## A computational survey of elastic constant C44, elastic constant C13 and mean nearest-neighbour distance in crystals of two elements

We report the elastic constant C44, elastic constant C13 and mean nearest-neighbour distance of 13 crystals of two elements, calculated at the r2SCAN+rVV10 level with VASP 6.6.1.

\begin{tabular}{lrrrr}
\hline
crystal & structure & C44 (GPa) & C13 (GPa) & mean nearest-neighbour distance (Å) \\
\hline
ZrS2 & P6\_3mc & 6.8 & 10 & 2.566 \\
MoSi2 & P6\_222 & 158.1 & 131 & 2.553 \\
HfB2 & P6/mmm & 276.9 & 130 & 2.041 \\
WO2 & P6\_3/mmc & 15.4 & 15 & 2.037 \\
Tl2Te5 & I4/m & 11.4 & 10 & 2.926 \\
WSe2 & P6\_3/mmc & 15.9 & 11 & 2.529 \\
ScSe & NiAs type & 77.8 & 74 & 2.741 \\
ScTe & NiAs type & 65.5 & 61 & 2.942 \\
MoTe2 & P6\_3/mmc & 18.5 & 12 & 2.724 \\
Si7Pb & I-42m & 67.6 & 57 & 2.386 \\
SnSe & P6\_3mc & 12.3 & 13 & 2.734 \\
BP & P6\_3/mmc & 7.4 & -1 & 1.847 \\
HgS & P3\_221 & 19.0 & 17 & 2.393 \\
\hline
\end{tabular}

HfB2 shows the highest elastic constant C44 of the set (276.9 GPa). At the other end lies ZrS2, with 6.8 GPa. In broad terms, the elastic constant C44 tends to be higher where the elastic constant C13 is higher. WO2 and MoTe2 run counter to this tendency. The elastic constant C13 of WO2 (15 GPa) exceeds that of MoTe2 (12 GPa), whereas the elastic constant C44 of WO2 (15.4 GPa) is lower than that of MoTe2 (18.5 GPa). Likewise, SnSe exceeds WSe2 in elastic constant C13, with a higher value of 13 GPa against 11 GPa, whilst its elastic constant C44 of 12.3 GPa is lower than the 15.9 GPa obtained for WSe2. Comparing MoSi2 with HfB2, the elastic constant C13 is almost unchanged (131 GPa and 130 GPa), yet the elastic constant C44 separates them clearly, with 158.1 GPa and 276.9 GPa.